For 11 crystals that contain boron, the band gaps were calculated with BLYP, using Quantum ESPRESSO, and are collected in the table. The geometries used here were obtained from an earlier relaxation with PBEsol. Unlike the other columns, the mean atomic mass follows from the formula alone.

| crystal | structure | band gap (eV) | mean atomic mass (u) |
|---|---|---|---|
| Fe2MoB4 | Immm | 0.000 | 35.84 |
| FeNiB2 | Pmn2_1 | 0.000 | 34.04 |
| Fe3PtB4 | Pm | 0.000 | 50.73 |
| Fe3CoB4 | Pm | 0.000 | 33.71 |
| CrB2 | P6/mmm | 0.000 | 24.54 |
| B2PN | Pmc2_1 | 1.201 | 16.65 |
| AgBO2 | P2_1/c | 1.238 | 37.67 |
| BP | wurtzite | 1.317 | 20.89 |
| BAsO4 | I-4 | 4.577 | 24.95 |
| BN | wurtzite | 5.543 | 12.41 |
| LiBO2 | P2_1/c | 5.814 | 12.44 |

Averaged over the 3 crystals that contain oxygen, the band gap is 3.876 eV. The remaining crystals average 1.008 eV. In general, the mean atomic mass is lower where the band gap is larger. Not all crystals follow this pattern. For AgBO2, the band gap is 1.238 eV and thus larger than the 0.000 eV of CrB2, while the mean atomic mass of AgBO2 (37.67 u) is higher than that of CrB2 (24.54 u).